This table covers 6 crystals with the cubic perovskite structure that contain oxygen. For each crystal it gives elastic constant C11 and lattice parameter a, as calculated with PET-OMAD-S in UPET.

| crystal | C11 (GPa) | a (Å) |
|---|---|---|
| SrTiO3 | 328.2 | 3.890 |
| PbTiO3 | 294.8 | 3.920 |
| SrTaO3 | 395.4 | 4.018 |
| CaSnO3 | 313.0 | 4.020 |
| SrHfO3 | 355.2 | 4.097 |
| SrZrO3 | 327.9 | 4.128 |

No clear link between the elastic constant C11 and the lattice parameter a appears in these data. Of the crystals in the table, SrTaO3 has the highest elastic constant C11, at 395.4 GPa. The lowest elastic constant C11 belongs to PbTiO3, at 294.8 GPa.